We look at 9 films that contain gallium in this table. The columns hold the electron affinity, mean nearest-neighbour distance and surface energy. Every value was calculated with the unnamed code using PBE.

```
crystal          crystal structure    film  electron affinity (eV)  mean nearest-neighbour distance (Å)  surface energy (J/m²)
Ga2SbAs(11-20)                P3m1  10.6 Å                   4.072                                 2.52                    0.4
GaBP2(11-20)                  P3m1   5.3 Å                   5.209                                 2.04                    0.6
GaIn4Bi5(100)                I-4m2   9.6 Å                   4.041                                 2.90                    0.3
Ga2TeS2(100)                I4_1md   7.2 Å                   3.286                                 2.41                    0.3
Ga3InP4(11-20)                P3m1   7.9 Å                   3.766                                 2.37                    0.6
Al2Ga2AsP3(010)                 Cm   7.9 Å                   4.175                                 2.37                    0.8
InGaZnO4(11-20)                R3m   8.4 Å                   4.761                                 1.97                    1.0
Ga2O3(11-20)                   R-3   7.6 Å                   5.661                                 1.86                    1.0
GaP(110)               zinc blende   5.8 Å                   4.909                                 2.36                    0.8
```

Which crystal has the largest electron affinity? It is Ga2O3(11-20), at 5.661 eV. The smallest belongs to Ga2TeS2(100), at 3.286 eV. The mean nearest-neighbour distance and the electron affinity tend to move in opposite directions in this table. A crystal with a larger mean nearest-neighbour distance will most often have a smaller electron affinity. A few may break the pattern. Here is a case that breaks the rule. Ga2SbAs(11-20) has a mean nearest-neighbour distance of 2.52 Å, Ga3InP4(11-20) one of 2.37 Å. So the mean nearest-neighbour distance is larger for Ga2SbAs(11-20). Its electron affinity is 4.072 eV, though, and that is larger than 3.766 eV for Ga3InP4(11-20). A similar mean nearest-neighbour distance does not mean a similar electron affinity. Ga3InP4(11-20) and GaP(110) show this. The mean nearest-neighbour distance is 2.37 Å against 2.36 Å, but the electron affinity is 3.766 eV against 4.909 eV.